Listed are 9 crystals of the CsCl type with their lattice parameter a and density, as calculated by PBE+D3(BJ) in CP2K. Unlike the other values, the mean atomic mass was not calculated but taken from the formula.

```
crystal  a (Å)  mean atomic mass (u)  density (g/cm³)
AgCl     3.378                 71.66              6.2
LiAu     3.039                101.95             12.1
KCl      3.758                 37.27              2.3
CsCl     4.131                 84.18              4.0
InAu     3.445                155.89             12.7
ZnAg     3.129                 86.62              9.4
LaMg     3.941                 81.61              4.4
RbCl     3.932                 60.46              3.3
CuCl     3.149                 49.50              5.3
```

At the ends of the range of the lattice parameter a stand CsCl (4.131 Å) and LiAu (3.039 Å). The density and the lattice parameter a tend to move in opposite directions, a higher density usually being accompanied by a smaller lattice parameter a. One departure from this is found for CsCl compared with KCl. The density is higher for CsCl (4.0 g/cm³ against 2.3 g/cm³), but the lattice parameter a is larger (4.131 Å against 3.758 Å). The series KCl 3.758 Å, RbCl 3.932 Å, CsCl 4.131 Å, in which one element is exchanged down its group, shows the lattice parameter a rising at each step.